### Mean nearest-neighbour distance, minimum direct gap and maximum zone-centre phonon frequency without LO shift of crystals that contain sulfur

This table covers 16 crystals that contain sulfur. Its columns give the mean nearest-neighbour distance, minimum direct gap and maximum zone-centre phonon frequency without LO shift. The numbers come from PBEsol calculations run in VASP 6.6.1.

| crystal | structure | mean nearest-neighbour distance (Å) | minimum direct gap (eV) | max. phonon at Γ, no LO shift (cm⁻¹) |
|---|---|---|---|---|
| GeSnTeS | R3m | 2.791 | 0.2 | 193.78 |
| BaSn2PbS4 | C2/m | 2.857 | 0.9 | 229.44 |
| CdPb3S4 | R-3m | 2.864 | 0.5 | 242.17 |
| Cd6TeS5 | P31m | 2.546 | 0.9 | 291.07 |
| Zn2CdSeS2 | I-4m2 | 2.387 | 1.3 | 306.92 |
| Mg5ZnS6 | Cmmm | 2.558 | 1.6 | 311.49 |
| ZnPbS2 | P6_3mc | 2.445 | 0.9 | 313.27 |
| HfSnS4 | P2_1/m | 2.557 | 0.6 | 333.72 |
| Sc2CdS4 | spinel | 2.520 | 0.8 | 372.31 |
| AgGaS2 | R-3m | 2.351 | 1.3 | 402.32 |
| MgSiS3 | R-3 | 2.338 | 1.8 | 461.94 |
| SrS2 | I4/mcm | 2.424 | 1.8 | 476.24 |
| ZnCu2SiSeS3 | Cm | 2.223 | 1.0 | 484.31 |
| CdCuAgSiS4 | I-4 | 2.257 | 0.9 | 492.78 |
| Ca2MgSO6 | Fm-3m | 1.885 | 2.9 | 848.63 |
| Cs2CdS2O6 | R-3m | 1.898 | 3.5 | 913.39 |

The mean nearest-neighbour distance and the maximum zone-centre phonon frequency without LO shift tend to move in opposite directions. Where the mean nearest-neighbour distance is larger, the maximum zone-centre phonon frequency without LO shift is usually lower. A few crystals may not follow this. The trend has exceptions, and HfSnS4 and Zn2CdSeS2 are one example. HfSnS4 has a larger mean nearest-neighbour distance than Zn2CdSeS2 (2.557 Å versus 2.387 Å). Still, the maximum zone-centre phonon frequency without LO shift of HfSnS4 is higher (333.72 cm⁻¹ versus 306.92 cm⁻¹). Some crystals contain tin. There are 3 of them. On average, their maximum zone-centre phonon frequency without LO shift is 252.31 cm⁻¹. For the others, the average is 455.14 cm⁻¹.